Sodium-doped crystals: distance to the site's neighbours, change in volume per atom and substitution energy

For 6 sodium-doped crystals, the table lists distance to the site's neighbours, change in volume per atom and substitution energy as calculated at the rVV10 level in the unnamed plane-wave code.

```
crystal  crystal structure                      defect  mean distance to neighbours (Å)  change in volume (%)  substitution energy (eV)
In2Te3                R-3m  Na-doped, cell of 35 atoms                            3.139                 −0.58                    −0.090
PtSe2            CdI2 type  Na-doped, cell of 54 atoms                            2.807                 −0.08                     0.496
InSe                 P-6m2  Na-doped, cell of 32 atoms                            2.988                  0.29                     1.136
MoS2              P6_3/mmc  Na-doped, cell of 54 atoms                            2.607                  1.05                     4.876
MoSe2             P6_3/mmc  Na-doped, cell of 24 atoms                            2.721                  2.44                     3.714
SnSe2            CdI2 type  Na-doped, cell of 27 atoms                            2.936                 −1.81                     0.530
```

I see a general tendency for change in volume per atom and substitution energy to increase together. Na-doped In2Te3 goes against this. Its change in volume per atom is larger than that of Na-doped SnSe2 (−0.58 % against −1.81 %), yet its substitution energy is lower (−0.090 eV against 0.530 eV). Na-doped MoSe2 has the largest change in volume per atom in the table, at 2.44 %, and Na-doped SnSe2 the smallest, at −1.81 %. The defects are neutral, and their energies are for atoms exchanged with the pure elements.